Table of volume per atom and maximum atomic spin moment for crystals of space group Fddd

The table below lists the volume per atom and maximum atomic spin moment of 9 crystals of space group Fddd, as I calculated them with PBE+U in VASP 6.6.1. Unlike the other columns, the mean atomic mass comes from the formula, not from the calculations. Not all of the crystals here are known to be makeable, and calculations of this kind do not decide it. Some exist only on paper.

```
crystal     volume per atom (Å³)  max. spin moment of an atom (μB)  mean atomic mass (u)
Li4Mn2O5                    10.1                               3.7                  19.8
Na2CrO3                     10.9                               2.2                  24.3
MgMn2O4                     11.3                               3.8                  28.3
Mn3AgF10                    14.6                               4.0                  33.0
Fe2HgN2O8                   11.5                               3.7                  36.0
Na3TaMn2O6                  11.9                               4.6                  38.0
Li3Mn2AuO4                  12.3                               4.4                  39.2
Mn2HgO4                     12.9                               3.9                  53.5
EuOs2B2                     15.4                               6.6                 110.8
```

The maximum atomic spin moment tends to grow with the volume per atom, with some exceptions. One deviation concerns Mn3AgF10 and Na3TaMn2O6: with 14.6 Å³ against 11.9 Å³, Mn3AgF10 has the larger volume per atom, yet its maximum atomic spin moment, 4.0 μB, is smaller than the 4.6 μB of Na3TaMn2O6. In this table the largest maximum atomic spin moment belongs to EuOs2B2, with 6.6 μB, and the smallest maximum atomic spin moment to Na2CrO3, with 2.2 μB.